Computed net spin moments per atom of selected crystals of space group P4/mmm

Below are the net spin moments per atom of 6 crystals of space group P4/mmm. They were calculated, not measured. The method was AM05+U, and the program was VASP. The crystal structures had been relaxed with PBEsol before these calculations. The column of mean atomic mass was not calculated. It is derived from each formula.

```
crystal,mean atomic mass (u),net moment per atom (μB)
EuBi3,194.7,0.0
La3TiAl2O9,44.2,0.1
Ba2VMnO6,47.7,0.4
Ba2MnCrO6,47.8,0.5
Ba2MnFeO6,48.1,0.7
GdBi2ClO4,84.3,0.9
```

The mean atomic masses and the net spin moments per atom of these crystals appear unrelated. GdBi2ClO4 has the largest net spin moment per atom of the table, 0.9 μB. EuBi3 has the smallest, 0.0 μB.